### Calculated volume per atom, maximum atomic spin moment and formation energy for crystals that contain gadolinium

The volume per atom, maximum atomic spin moment and formation energy given here for 10 crystals that contain gadolinium are results of PBE+U calculations carried out with VASP 6.6.1. Values of the mean atomic mass derive from the formula rather than from the calculations.

```
crystal	structure	volume per atom (Å³)	mean atomic mass (u)	max. spin moment of an atom (μB)	formation energy (eV/atom)
SrGdMn2O6	Cmmm	11.7	45	6.86	-2.730
Ca3Gd2Al9	R3m	22.1	48	7.07	-0.338
GdBN2	R-3c	11.7	49	6.85	-1.572
Gd2Fe2CoSi9	Cmcm	14.5	53	6.90	-0.349
GdZn4Al4Fe4	I4/mmm	14.8	58	6.97	-0.245
GdTa3O9	P2_1/m	12.9	65	6.84	-3.516
Gd2Lu2C7	P2_1/c	14.3	68	6.87	-0.263
GdCuPt6O8	Pm-3	12.5	95	6.84	-1.090
Gd6CoPt7	R-3	21.2	169	6.92	-0.974
Gd3ZrBi5	P6_3/mcm	29.0	179	6.95	-0.671
```

Crystals that contain oxygen, 3 in number, have a mean maximum atomic spin moment of 6.85 μB. For the others the mean is 6.93 μB. The maximum atomic spin moment mostly increases along with the volume per atom. An exception is GdTa3O9: its volume per atom is larger than that of SrGdMn2O6 (12.9 Å³ against 11.7 Å³), yet its maximum atomic spin moment is smaller (6.84 μB against 6.86 μB).